### Crystals that contain indium: elastic constant C13 and effective hole mass

Here you find calculated elastic constant C13 and effective hole mass for 16 crystals that contain indium. The method is r2SCAN, and the program is the unnamed code.

| crystal | C13 (GPa) | hole mass (mₑ) |
|---|---|---|
| AlInO3 (R-3c) | 94.4 | 5.66 |
| MgAlInO4 (R3m) | 119.9 | 2.55 |
| In2MoO6 (P4_2/mnm) | 136.6 | 1.95 |
| AlGa2InO6 (P-3m1) | 129.9 | 1.75 |
| Al2GaInO6 (R3) | 112.4 | 1.68 |
| GaInO3 (R3c) | 108.0 | 1.53 |
| Li2ScInO4 (I-4m2) | 80.0 | 0.86 |
| KInSe2 (R-3m) | 22.6 | 0.58 |
| Sc3In2N5 (I4/mmm) | 129.1 | 0.54 |
| Y3Sc2InN6 (P3m1) | 90.0 | 0.45 |
| ScInN2 (P-3m1) | 107.0 | 0.43 |
| LiInTe2 (I-42d) | 22.4 | 0.39 |
| AlIn3Sb3As (R3m) | 26.5 | 0.31 |
| In2ICl (P4/mmm) | 6.9 | 0.24 |
| CuInS2 (P-4m2) | 62.4 | 0.22 |
| AgInTe2 (I-42d) | 36.1 | 0.15 |

In2MoO6 has the highest elastic constant C13 in the table, with 136.6 GPa. In2ICl has the lowest elastic constant C13, with 6.9 GPa. Crystals with a larger effective hole mass tend to have a higher elastic constant C13 as well. Compare AlInO3 (effective hole mass 5.66 mₑ, elastic constant C13 94.4 GPa) with Sc3In2N5 (effective hole mass 0.54 mₑ, elastic constant C13 129.1 GPa). AlInO3 has the larger effective hole mass, yet the lower elastic constant C13. Li2ScInO4 and ScInN2 are also an exception. Li2ScInO4 has the larger effective hole mass (0.86 mₑ against 0.43 mₑ). But its elastic constant C13 is lower: 80.0 GPa against 107.0 GPa. Group the crystals by whether they contain oxygen. The 7 that do have a mean elastic constant C13 of 111.6 GPa. Those that do not have a mean of 55.9 GPa.